Calculated volume per atom, density and band gap of crystals that contain scandium

We collect here the volume per atom, density and band gap of 9 crystals that contain scandium. AM05 calculations in SIESTA 5.4.2 provide every value.

\begin{tabular}{lrrr}
\hline
crystal & volume per atom (Å³) & density (g/cm³) & band gap (eV) \\
\hline
ScF3 (ReO3 type) & 16.43 & 2.576 & 6.093 \\
YSc2N3 (I4/mmm) & 12.36 & 4.946 & 0.000 \\
CuScO2 (R-3m) & 12.65 & 4.609 & 2.319 \\
YScGaN3 (P3m1) & 11.69 & 5.817 & 0.722 \\
Sc3InN4 (P-43m) & 14.64 & 4.336 & 2.230 \\
NaSc2AgTe4 (P4/mmm) & 26.04 & 5.828 & 0.000 \\
ScHfRu2 (P4/mmm) & 16.23 & 10.889 & 0.000 \\
Sc4CuAu3 (Im-3m) & 18.21 & 9.510 & 0.000 \\
YSc2InN4 (I4/mmm) & 12.50 & 5.807 & 0.570 \\
\hline
\end{tabular}

The table shows a tendency for the density to decrease as the band gap increases. One exception involves YScGaN3 and YSc2N3. Although YScGaN3 has the larger band gap, with 0.722 eV against 0.000 eV, its density of 5.817 g/cm³ is higher than that of YSc2N3, 4.946 g/cm³. Measured band gaps are usually larger than those that AM05 gives. These calculations leave open whether every crystal listed here can be made. Some exist only on paper.